**Calculated volume per atom and density of crystals of space group P6_3/mmc**

Listed below are 17 crystals of space group P6_3/mmc with their volume per atom and density, calculated in VASP 6.6.1 at the PBEsol+D3(BJ) level. The mean atomic mass is taken from the formula, not calculated.

| crystal | mean atomic mass (u) | volume per atom (Å³) | density (g/cm³) |
|---|---|---|---|
| Ti2AlC | 34 | 13.16 | 4.2 |
| In2Sb | 117 | 24.89 | 7.8 |
| MoS2 | 53 | 16.34 | 5.4 |
| Li | 7 | 18.17 | 0.6 |
| Tc | 97 | 13.68 | 11.8 |
| Fe2Ge | 61 | 11.34 | 9.0 |
| MoSe2 | 85 | 18.62 | 7.5 |
| Mg | 24 | 21.45 | 1.9 |
| SrO | 52 | 19.50 | 4.4 |
| Na3Bi | 69 | 28.37 | 4.1 |
| Rh | 103 | 13.22 | 12.9 |
| Re | 186 | 14.28 | 21.7 |
| Ag | 108 | 15.90 | 11.3 |
| Ge | 73 | 22.20 | 5.4 |
| Al | 27 | 15.62 | 2.9 |
| Ni2Si | 48 | 10.30 | 7.8 |
| MoTe2 | 117 | 22.71 | 8.6 |

Across the table, the density mostly increases with the mean atomic mass. Compared with Ni2Si, Na3Bi has a higher mean atomic mass (69 u against 48 u) but a density that is lower (4.1 g/cm³ against 7.8 g/cm³). This pair runs against the tendency. The comparison of Na3Bi and Ni2Si is decided by volume per atom. The atoms of Na3Bi take up 28.37 Å³ each, those of Ni2Si 10.30 Å³. Dividing the mean atomic mass by these volumes gives Na3Bi the lower density, although its atoms are heavier. The comparison of In2Sb with Tc gives a further exception. Although the mean atomic mass of In2Sb is higher (117 u against 97 u), its density is lower than that of Tc (7.8 g/cm³ against 11.8 g/cm³). Although the atoms of In2Sb are heavier than those of Tc, In2Sb is the less dense crystal. The reason is the volume per atom, 24.89 Å³ for In2Sb and 13.68 Å³ for Tc. Density is mean atomic mass divided by this volume. Re shows the highest density in the table, 21.7 g/cm³. The lowest density, 0.6 g/cm³, belongs to Li. Along MoS2 5.4 g/cm³, MoSe2 7.5 g/cm³, MoTe2 8.6 g/cm³, only one element changes, each time to the next heavier member of its group, and the density grows with every step.